Crystals of space group Fmm2 that contain sulfur: lattice parameter b and lattice parameter a

For 17 crystals of space group Fmm2 that contain sulfur, we calculated lattice parameter b and lattice parameter a with PET-OMat-S, using UPET 0.3.1. The results are given in the following table.

| crystal | b (Å) | a (Å) |
|---|---|---|
| CoCu2SnS4 | 7.67 | 7.6707 |
| FeCu2SnS4 | 7.72 | 7.7101 |
| MnCu2SnSe2S2 | 7.98 | 7.9888 |
| Zn3CdSe2S2 | 8.10 | 8.0627 |
| Zn2Cd2SeS3 | 8.13 | 8.0790 |
| Zn4Cd4TeSeS6 | 8.23 | 8.1471 |
| GaAgHg2Se2S2 | 8.54 | 8.4784 |
| Na4Mg2SeS3 | 8.96 | 8.9457 |
| Ca2Ti2S3O3 | 9.98 | 8.1376 |
| Cs4Sn3S3 | 10.23 | 10.0064 |
| Ca2Hf2S3O3 | 10.24 | 8.7925 |
| Ca2Zr2S3O3 | 10.35 | 8.7955 |
| Cs4Ge3S3 | 10.49 | 9.1552 |
| Na3SbSe2S2 | 10.85 | 10.0194 |
| Rb2Pt3Se2S2 | 11.22 | 6.5815 |
| Tl4SeS3 | 11.42 | 7.0325 |
| Tl4Se3S | 11.53 | 7.1304 |

Among these crystals, Na3SbSe2S2 has the largest lattice parameter a (10.0194 Å), while Rb2Pt3Se2S2 has the smallest (6.5815 Å). Comparing the lattice parameter a with the lattice parameter b across the table reveals no consistent pattern. These calculations say nothing about whether all of the crystals can be made, and some of them have so far been described only on paper.